**Calculated values of mean nearest-neighbour distance, effective hole mass and effective electron mass across crystals of space group I-42m that contain selenium**

The data set covers 11 crystals of space group I-42m that contain selenium. For each of them the mean nearest-neighbour distance, effective hole mass and effective electron mass were calculated in GPAW with PBEsol, and the results are listed in the table.

| crystal | mean nearest-neighbour distance (Å) | hole mass (mₑ) | electron mass (mₑ) |
|---|---|---|---|
| Rb2AlInSe4 | 2.69 | 0.600 | 0.236 |
| Rb2ScInSe4 | 2.80 | 1.543 | 0.537 |
| Cd4TeSeS2 | 2.58 | 0.178 | 0.071 |
| ZrHf3Se8 | 2.63 | 0.265 | 0.161 |
| Rb2GaInSe4 | 2.71 | 0.573 | 0.214 |
| Al4GeSb2Se | 2.53 | 0.199 | 0.117 |
| Na2CdSnSe4 | 2.73 | 0.633 | 0.177 |
| Mg2AlCuSe4 | 2.45 | 0.601 | 0.148 |
| Mg4Te3Se | 2.66 | 0.435 | 0.186 |
| TiZnCu2Se4 | 2.40 | 1.722 | 1.108 |
| Cd4Te3Se | 2.70 | 0.136 | 0.053 |

Across the table, crystals with a larger effective electron mass tend to have a larger effective hole mass as well, although the trend is not strict. Set against Mg2AlCuSe4, Mg4Te3Se breaks the pattern: with 0.186 mₑ its effective electron mass is larger than the 0.148 mₑ of Mg2AlCuSe4, but with 0.435 mₑ its effective hole mass is smaller than the 0.601 mₑ of Mg2AlCuSe4. The effective electron mass is largest for TiZnCu2Se4, with 1.108 mₑ, and smallest for Cd4Te3Se, with 0.053 mₑ.